Table of substitution energy and distance to the site's neighbours for phosphorus-doped crystals

Below are the substitution energy and distance to the site's neighbours of 9 phosphorus-doped crystals. Each value was computed with PBEsol in GPAW.

```
crystal	crystal structure	defect	substitution energy (eV)	mean distance to neighbours (Å)
SiGe	Cm	P-doped, cell of 36 atoms	0.3	2.39
Ge6Te3SeS2	P1	P-doped, cell of 24 atoms	0.7	2.52
SnTe	rock salt	P-doped, cell of 32 atoms	0.9	2.88
TiTaC2	R-3m	P-doped, cell of 28 atoms	1.4	2.36
NbSeS	–	P-doped, sheet, cell of 36 atoms	1.7	2.46
Zn6Be2TeSeS6	Pm	P-doped, cell of 32 atoms	1.8	2.26
CdS	rock salt	P-doped, cell of 32 atoms	2.1	2.67
Zr2Sn2Se3S5	Cm	P-doped, cell of 24 atoms	2.3	2.59
C	diamond	P-doped, cell of 32 atoms	6.0	1.72
```

Of the crystals listed, P-doped SnTe has the largest distance to the site's neighbours, 2.88 Å, and P-doped C has the smallest, 1.72 Å. The table shows no clear relation between substitution energy and distance to the site's neighbours.